The values in this table are calculated effective electron mass, band gap and elastic constant C33 for 12 crystals of space group R3m, obtained with PBEsol as implemented in VASP 6.6.1.

```
crystal     electron mass (mₑ)  band gap (eV)  C33 (GPa)
LiBrO3                    0.82           3.56         26
K2IBrO6                   0.51           2.80         26
SrAsH                     0.34           0.44         57
SnPbSeS                   0.39           0.71         83
MgHgS2                    0.10           0.70         87
ScCdPS                    0.25           1.76         95
ZnTe                      0.08           1.25         98
MgZn2BeS4                 0.22           2.65        149
Al4GaAs2P3                0.33           0.97        156
Ti2NiPtGe2                2.35           0.81        286
MgSiN2                    0.27           1.52        354
ScAl2GaN4                 0.53           1.27        544
```

Here the band gap shows no consistent relation to the elastic constant C33.